Band gaps for crystals of space group R-3 that contain oxygen

The following 6 crystals of space group R-3 that contain oxygen are listed with their band gaps, as calculated in VASP with r2SCAN+rVV10. All crystal structures come from a prior relaxation with r2SCAN. Unlike the other values, the mean atomic mass is not computed. It is derived from the formula.

```
crystal  band gap (eV)  mean atomic mass (u)
ZnSiO3           4.684                    28
Ca3WO6           3.647                    40
TiNiO3           2.097                    31
MnGeO3           2.014                    35
CdSnO3           1.689                    56
CuSnO3           0.000                    46
```

The largest band gap belongs to ZnSiO3, at 4.684 eV. The smallest belongs to CuSnO3, at 0.000 eV. Crystals with a higher mean atomic mass mostly have a smaller band gap. Compare Ca3WO6 and TiNiO3: mean atomic mass 40 u against 31 u, band gap 3.647 eV against 2.097 eV. Here the higher mean atomic mass comes with a band gap that is larger.